### Minimum direct gaps of crystals of two elements

Calculation setup: GLLB-SC, code GPAW. The table gives minimum direct gaps for 8 crystals of two elements. The input structures are LDA-relaxed. Mean atomic mass comes from the formula alone, not from the calculations.

```
crystal,minimum direct gap (eV),mean atomic mass (u)
Ta2O5 (I4/mmm),3.8,63
GaP (zinc blende),3.2,50
SiO2 (P4_2/mnm),9.0,20
GeO2 (P4_2/mnm),3.8,35
SnO2 (rutile),3.3,50
SiGe (R-3m),1.4,50
Si3N4 (P31c),7.7,20
MgF2 (rutile),13.0,21
```

Of all entries, MgF2 has the largest minimum direct gap, at 13.0 eV. SiGe has the smallest, at 1.4 eV. Crystals with a higher mean atomic mass tend to have a smaller minimum direct gap, though not without exceptions. Ta2O5 and GaP do not fit the tendency. The mean atomic mass of Ta2O5 is higher (63 u against 50 u), while its minimum direct gap is larger (3.8 eV against 3.2 eV).